## Minimum direct gap, energy above the bulk and mean nearest-neighbour distance in a set of sheets that contain antimony

For 10 sheets that contain antimony, the minimum direct gap, energy above the bulk and mean nearest-neighbour distance given below were calculated with LDA using VASP.

```
crystal             form  minimum direct gap (eV)  energy above the bulk (J/m²)  mean nearest-neighbour distance (Å)
GeSb2Te3Se  single layer                     0.45                         0.393                                 2.88
Sb2Te3          3 layers                     0.23                         0.334                                 3.01
SnSb2Te4        2 layers                     0.28                         0.318                                 3.03
BiSbTe2Se   single layer                     1.00                         0.296                                 2.98
BiSbSe3         2 layers                     0.35                         0.287                                 2.84
Sb2TeSeS        3 layers                     0.19                         0.286                                 2.81
BiSbS3          3 layers                     0.33                         0.218                                 2.72
SnBiSbS4        2 layers                     0.36                         0.212                                 2.75
Sb2S3           2 layers                     0.88                         0.175                                 2.50
Sb2IBrO2        2 layers                     1.74                         0.175                                 2.55
```

Crystals with a higher energy above the bulk mostly have a larger mean nearest-neighbour distance as well. The tendency does not hold for GeSb2Te3Se and SnSb2Te4. Although GeSb2Te3Se has the higher energy above the bulk, 0.393 J/m² compared with 0.318 J/m², its mean nearest-neighbour distance of 2.88 Å is smaller than the 3.03 Å of SnSb2Te4. The largest mean nearest-neighbour distance belongs to SnSb2Te4, at 3.03 Å. The smallest belongs to Sb2S3, at 2.50 Å.